The table below gives the mean nearest-neighbour distance, band gap, shear modulus and bulk modulus of 9 crystals that contain aluminium, as calculated with rev-vdW-DF2 in CP2K.

| crystal | mean nearest-neighbour distance (Å) | band gap (eV) | shear modulus (GPa) | bulk modulus (GPa) |
|---|---|---|---|---|
| Mg2AlIn (P2/m) | 3.0553 | 0.000 | 18.66 | 42 |
| AlGaSbAs (R3m) | 2.5440 | 0.000 | 31.33 | 53 |
| Al2Cu (antifluorite) | 2.5048 | 0.000 | 54.31 | 94 |
| AlGaIn2Te4 (P3m1) | 2.7323 | 0.391 | 12.91 | 21 |
| Al2In2SbP3 (Amm2) | 2.4877 | 0.424 | 32.58 | 61 |
| Al3SbAs2 (Imm2) | 2.5135 | 1.174 | 36.08 | 60 |
| Al5As3P2 (R3m) | 2.4231 | 1.398 | 43.33 | 73 |
| Al3AsP2 (I-4m2) | 2.4010 | 1.538 | 44.72 | 78 |
| GaAlN2 (P-4m2) | 1.9209 | 2.655 | 109.19 | 182 |

Where the shear modulus is higher, the bulk modulus is mostly higher too. This does not hold for Al3SbAs2 and Al2In2SbP3. The shear modulus of Al3SbAs2 is higher (36.08 GPa against 32.58 GPa), but its bulk modulus is lower, at 60 GPa against 61 GPa. The highest bulk modulus in the table is found for GaAlN2 (182 GPa), and the lowest for AlGaIn2Te4 (21 GPa). Averaged over the 3 crystals that contain indium, the bulk modulus comes to 41 GPa. The other crystals give a mean of 90 GPa.